### Computed gap between filled and empty levels, substitution energy and change in volume per atom for a set of selenium-doped crystals that contain sulfur

Here we compare 14 selenium-doped crystals that contain sulfur in terms of their gap between filled and empty levels, substitution energy and change in volume per atom. The values were computed with PBEsol, using the unnamed plane-wave code.

| crystal | crystal structure | defect | gap between filled and empty levels (eV) | substitution energy (eV) | change in volume (%) |
|---|---|---|---|---|---|
| Ga2TeS2 | I4_1md | Se-doped, cell of 30 atoms | 1.963 | -0.343 | -0.6 |
| ZnAg2SiS4 | Pc | Se-doped, cell of 32 atoms | 1.586 | 0.366 | 0.9 |
| BeCd3S4 | P-43m | Se-doped, cell of 32 atoms | 1.566 | 0.291 | 0.9 |
| ScIn3S6 | R3 | Se-doped, cell of 30 atoms | 1.331 | 0.317 | 0.8 |
| CdAg2SiS4 | Pmn2_1 | Se-doped, cell of 32 atoms | 0.935 | 0.361 | 0.9 |
| Sc2S3 | Fddd | Se-doped, cell of 40 atoms | 0.778 | 0.477 | 0.5 |
| CaZrS3 | Pnma | Se-doped, cell of 40 atoms | 0.390 | 0.482 | 0.6 |
| In2S3 | R-3c | Se-doped, cell of 40 atoms | 0.375 | 0.269 | 0.7 |
| Ag2GeS3 | Cmc2_1 | Se-doped, cell of 48 atoms | 0.361 | 0.223 | 0.5 |
| Ag3AsS4 | Pmn2_1 | Se-doped, cell of 32 atoms | 0.182 | 0.183 | 0.8 |
| CdHgTeS | R3m | Se-doped, cell of 28 atoms | 0.000 | -0.432 | -1.4 |
| CuInS2 | I-42d | Se-doped, cell of 32 atoms | 0.000 | 2.208 | 2.0 |
| TiS2 | Fd-3m | Se-doped, cell of 48 atoms | 0.000 | 0.354 | 0.4 |
| MnHg2S3 | I-4m2 | Se-doped, cell of 24 atoms | 0.000 | 0.229 | 1.2 |

In this table, the gap between filled and empty levels and the substitution energy show no clear relation to each other. All defects considered here are neutral. Their energies are given for atoms exchanged with the pure elements.